## Crystals of three elements: mean nearest-neighbour distance and minimum direct gap

VASP was used to calculate the mean nearest-neighbour distance and minimum direct gap of 11 crystals of three elements with PBEsol, and the results were entered in the table.

| crystal | mean nearest-neighbour distance (Å) | minimum direct gap (eV) |
|---|---|---|
| ZnSiN2 (Pna2_1) | 1.8148 | 3.61 |
| NaHS (Pmc2_1) | 1.8361 | 3.03 |
| ScAlAs2 (P3m1) | 2.5002 | 1.59 |
| Mg7HgTe8 (Pm) | 2.7889 | 1.34 |
| MgSnN2 (Pna2_1) | 2.0718 | 1.12 |
| KSe3I (R3m) | 2.7577 | 0.97 |
| NaInTe2 (I4/mcm) | 2.9873 | 0.70 |
| Sr3GeS (P3m1) | 3.0184 | 0.64 |
| Ga2B3P5 (Imm2) | 2.0507 | 0.60 |
| ZrSO (P4/nmm) | 2.3572 | 0.60 |
| VZn3N3 (P6_3/mmc) | 1.8799 | 0.47 |

The minimum direct gap ranged from 0.47 eV for VZn3N3 to 3.61 eV for ZnSiN2. Between the minimum direct gap and the mean nearest-neighbour distance, the table revealed no consistent tendency.